## Results for crystals of space group P-3m1: band gap, volume per atom, effective electron mass and density

For 10 crystals of space group P-3m1, the band gap, volume per atom, effective electron mass and density were calculated with r2SCAN+D3(BJ) using VASP 6.6.1, and the results are given below.

```json
[
  {"crystal": "CaH2O2", "band gap (eV)": 5.0, "volume per atom (Å³)": 10.488, "electron mass (mₑ)": 0.488, "density (g/cm³)": 2.35},
  {"crystal": "Mg3P2", "band gap (eV)": 1.6, "volume per atom (Å³)": 18.942, "electron mass (mₑ)": 0.337, "density (g/cm³)": 2.36},
  {"crystal": "GaInS2", "band gap (eV)": 1.5, "volume per atom (Å³)": 23.887, "electron mass (mₑ)": 0.205, "density (g/cm³)": 4.32},
  {"crystal": "Mg2In2Te2S3", "band gap (eV)": 1.5, "volume per atom (Å³)": 26.005, "electron mass (mₑ)": 0.323, "density (g/cm³)": 4.47},
  {"crystal": "In2SeS", "band gap (eV)": 1.1, "volume per atom (Å³)": 28.014, "electron mass (mₑ)": 0.147, "density (g/cm³)": 5.05},
  {"crystal": "In2TeSe", "band gap (eV)": 0.6, "volume per atom (Å³)": 32.756, "electron mass (mₑ)": 0.102, "density (g/cm³)": 5.53},
  {"crystal": "In2Se2S", "band gap (eV)": 0.5, "volume per atom (Å³)": 24.844, "electron mass (mₑ)": 0.284, "density (g/cm³)": 5.61},
  {"crystal": "CaMg2Bi2", "band gap (eV)": 1.0, "volume per atom (Å³)": 29.609, "electron mass (mₑ)": 0.292, "density (g/cm³)": 5.68},
  {"crystal": "ZrSn3Se8", "band gap (eV)": 0.4, "volume per atom (Å³)": 26.218, "electron mass (mₑ)": 0.436, "density (g/cm³)": 5.70},
  {"crystal": "Mo2Se3S", "band gap (eV)": 0.7, "volume per atom (Å³)": 19.788, "electron mass (mₑ)": 0.646, "density (g/cm³)": 6.45}
]
```

In general, a larger band gap goes with a lower density in this table, although the relation does not hold for every pair. An exception to this tendency is CaMg2Bi2: its band gap is larger than that of In2TeSe (1.0 eV against 0.6 eV), yet its density is higher (5.68 g/cm³ against 5.53 g/cm³). An additional exception is observed when Mo2Se3S is compared with In2Se2S. The band gap of Mo2Se3S is larger (0.7 eV against 0.5 eV), whereas its density (6.45 g/cm³) is higher than that of In2Se2S (5.61 g/cm³). The average band gap differs between the 5 crystals that contain selenium (0.7 eV) and the rest of the table (2.1 eV). The largest band gap in the table is found for CaH2O2 (5.0 eV), the smallest for ZrSn3Se8 (0.4 eV).